# Computed minimum direct gap, elastic constant C12, elastic constant C44 and elastic constant C11 for a set of crystals that contain arsenic

Calculated values (PBEsol, the unnamed code) of the minimum direct gap, elastic constant C12, elastic constant C44 and elastic constant C11 for 10 crystals that contain arsenic follow.

```
crystal             minimum direct gap (eV)  C12 (GPa)  C44 (GPa)  C11 (GPa)
B3SbAsP (P3m1)                         1.47       54.8     103.31     293.48
BeAl2SiAs4 (I-42m)                     1.05       53.3      59.00     117.36
Al7As6P (R3m)                          1.95       47.5      35.61     135.96
Al4SbAsP2 (R3m)                        0.65       45.5      33.30     130.42
BaAs (P-6m2)                           0.68       41.2      16.93      67.33
Al2CuAsS2 (I-4m2)                      0.87       39.5      45.87     147.76
Al6Sb3As2P (P3m1)                      0.46       39.1      29.10     112.58
SrAgAs (P4_2/mmc)                      0.65       12.8       5.32     118.95
Cs4CdAsP (R3m)                         1.00        9.3       4.01      22.51
AsH4F (P6_3mc)                         5.00        1.6       0.73       2.01
```

Where the elastic constant C44 is higher, the elastic constant C12 is mostly higher too. The tendency fails for Al2CuAsS2 and Al4SbAsP2. Although Al2CuAsS2 has the higher elastic constant C44 (45.87 GPa against 33.30 GPa), its elastic constant C12 is lower (39.5 GPa against 45.5 GPa). Mean elastic constant C12: 45.0 GPa for the 5 crystals that contain aluminium, 23.9 GPa for the rest.